The table lists the change in volume per atom and distance to the site's neighbours of 7 point defects in crystals that contain tellurium, calculated with rev-vdW-DF2 in VASP.

| crystal | crystal structure | defect | change in volume (%) | mean distance to neighbours (Å) |
|---|---|---|---|---|
| WMoTe4 | Pmn2_1 | 6.25% As | -2.083 | 2.6068 |
| MoTe2 | R3m | 25% Fe | -1.104 | 2.6515 |
| PdTe2 | Pa-3 | As-doped, cell of 24 atoms | -1.315 | 2.6701 |
| WMoTe2Se2 | P3m1 | 25% Sb | -1.177 | 2.8653 |
| Te | P3_221 | 5.56% Bi, +1.6% biaxial strain in the (0001) plane | -0.462 | 3.0130 |
| GeSb4Te7 | P-3m1 | Bi-doped, cell of 36 atoms | -0.457 | 3.0808 |
| ScGe2SbTe5 | P3m1 | 20% I | 1.717 | 3.2269 |

The distance to the site's neighbours and the change in volume per atom tend to rise together: a larger distance to the site's neighbours usually comes with a larger change in volume per atom. Compare As-doped PdTe2 with MoTe2 with 25% Fe: the distance to the site's neighbours is 2.6701 Å for As-doped PdTe2 and 2.6515 Å for MoTe2 with 25% Fe, while the change in volume per atom is -1.315 % and -1.104 %. So the crystal with the larger distance to the site's neighbours here has the smaller change in volume per atom. Crystals that contain molybdenum, 3 in this table, reach a mean distance to the site's neighbours of 2.7079 Å, while the others average 2.9977 Å.